Crystals that contain potassium: band gaps

For this report I calculated the band gaps of 10 crystals that contain potassium, using PBEsol in GPAW, and the results are gathered in the table below. The geometries come from an earlier relaxation with PBE. The mean atomic mass in the table is not a calculated result, as it follows directly from the chemical formula.

| crystal | structure | mean atomic mass (u) | band gap (eV) |
|---|---|---|---|
| CsKBr2 | R-3m | 82.95 | 4.099 |
| KScZr2O6 | Amm2 | 36.25 | 3.359 |
| K3NaCr2O8 | P-3m1 | 26.59 | 2.894 |
| KNaH2Se2 | Pm | 37.01 | 2.173 |
| K8Te3Se | Pm-3m | 64.55 | 1.955 |
| K2ZrZnS4 | F-43m | 45.38 | 1.687 |
| K5AuSb2 | R-3m | 79.50 | 0.738 |
| K2RuBr3Cl3 | R3m | 58.37 | 0.000 |
| KNaPdF4 | Fmm2 | 34.93 | 0.000 |
| KTiTeO | Pmm2 | 57.64 | 0.000 |

In this table there is no clear relationship between the mean atomic mass and the band gap.